# Films that contain antimony: density of states near the Fermi level, work function and mean nearest-neighbour distance

This table lists 10 films that contain antimony. For each one it gives the density of states near the Fermi level, work function and mean nearest-neighbour distance. All values were calculated with AM05 in SIESTA.

| crystal | crystal structure | film | DOS within 0.2 eV of the Fermi level (states/eV per atom) | work function (eV) | mean nearest-neighbour distance (Å) |
|---|---|---|---|---|---|
| PdBiSb(001) | P-1 | 12.6 Å | 0.50 | 3.8 | 2.770 |
| SbAs(11-20) | R3m | 4.0 Å | 0.24 | 4.3 | 2.727 |
| CrPdSb2(10-10) | – | 7 Å, Sb at the surface | 0.57 | 4.5 | 2.689 |
| Cu6SnSb(0001) | – | 8 Å, Sb at the surface | 0.37 | 4.3 | 2.587 |
| InCu2Sb(11-20) | P-6m2 | 10.5 Å | 0.41 | 4.3 | 2.579 |
| CrPdSbAs(10-10) | – | 7 Å, As at the surface | 0.60 | 4.7 | 2.575 |
| InNi2Sb(100) | Pmn2_1 | 7.6 Å | 0.55 | 4.3 | 2.538 |
| CrPdSiSb(10-10) | – | 7 Å, Si at the surface | 0.63 | 4.3 | 2.524 |
| NiCuSb2(10-10) | P-3m1 | 7.0 Å | 0.57 | 4.5 | 2.509 |
| CrPdSbP(10-10) | – | 7 Å, P at the surface | 0.64 | 4.8 | 2.499 |

For the density of states near the Fermi level, the two ends are CrPdSbP(10-10) at 0.64 states/eV per atom and SbAs(11-20) at 0.24 states/eV per atom. Put the mean nearest-neighbour distance next to the density of states near the Fermi level. Mostly, when one goes up, the other goes down. The trend isn't perfect. Compare PdBiSb(001) with Cu6SnSb(0001). Mean nearest-neighbour distance: 2.770 Å and 2.587 Å. Density of states near the Fermi level: 0.50 states/eV per atom and 0.37 states/eV per atom. So PdBiSb(001) has the larger mean nearest-neighbour distance, but its density of states near the Fermi level is higher. Put CrPdSb2(10-10) and InCu2Sb(11-20) side by side as well. Mean nearest-neighbour distance: 2.689 Å for CrPdSb2(10-10), 2.579 Å for InCu2Sb(11-20). So CrPdSb2(10-10) is the one with the larger mean nearest-neighbour distance. Density of states near the Fermi level: 0.57 states/eV per atom for CrPdSb2(10-10), 0.41 states/eV per atom for InCu2Sb(11-20). Here the density of states near the Fermi level of CrPdSb2(10-10) is the higher one.